Calculated minimum direct gaps, crystals that contain phosphorus

The minimum direct gaps given here for 10 crystals that contain phosphorus came from PBEsol calculations run in FLEUR MaX-R8.1. No calculation was needed for the mean atomic mass, which followed from the formula.

| crystal | mean atomic mass (u) | minimum direct gap (eV) |
|---|---|---|
| Ga2BP3 (Imm2) | 40.5 | 1.0 |
| LiMgP (half-Heusler) | 20.7 | 2.4 |
| AlGa3P4 (P3m1) | 45.0 | 1.4 |
| Al4As3P (P-43m) | 45.5 | 1.2 |
| B4PN3 (Amm2) | 14.5 | 0.3 |
| Ga3AsP2 (I-4m2) | 57.7 | 1.3 |
| Mg2PI (R-3m) | 51.6 | 1.4 |
| Na3PS4 (I-43m) | 28.5 | 2.1 |
| BaCd2P2 (P-3m1) | 84.8 | 0.8 |
| Al2In3P5 (Imm2) | 55.3 | 1.4 |

The table showed no evident trend linking the minimum direct gap to the mean atomic mass. LiMgP came out with the largest minimum direct gap (2.4 eV), while B4PN3 had the smallest (0.3 eV).